Films with (110) faces: mean nearest-neighbour distance and surface energy

We calculated the mean nearest-neighbour distance and surface energy of 8 films with (110) faces with MACE-MPA-0+D3(BJ), using MACE, and collected the results in the table.

| crystal | crystal structure | film | mean nearest-neighbour distance (Å) | surface energy (J/m²) |
|---|---|---|---|---|
| SiO2(110) | rutile | 6.0 Å | 1.71 | 1.220 |
| YNiBi(110) | half-Heusler | 9.0 Å | 2.72 | 1.435 |
| MgSe(110) | zinc blende | 6.3 Å | 2.52 | 0.656 |
| YPtBi(110) | half-Heusler | 4.8 Å | 2.77 | 1.272 |
| AlSb(110) | zinc blende | 10.8 Å | 2.64 | 0.746 |
| Ba2YTaO6(110) | Fm-3m | 12.0 Å | 2.17 | 1.579 |
| ZrSnS4(110) | Imma | 7.6 Å | 2.50 | 0.605 |
| Y2Si2O7(110) | C2/m | 16.3 Å | 1.75 | 1.245 |

The surface energy ranges from 0.605 J/m² for ZrSnS4(110) up to 1.579 J/m² for Ba2YTaO6(110). In this table, mean nearest-neighbour distance and surface energy show no clear relation. Averaged over the 4 crystals that contain yttrium, the surface energy is 1.383 J/m². The remaining crystals average 0.807 J/m².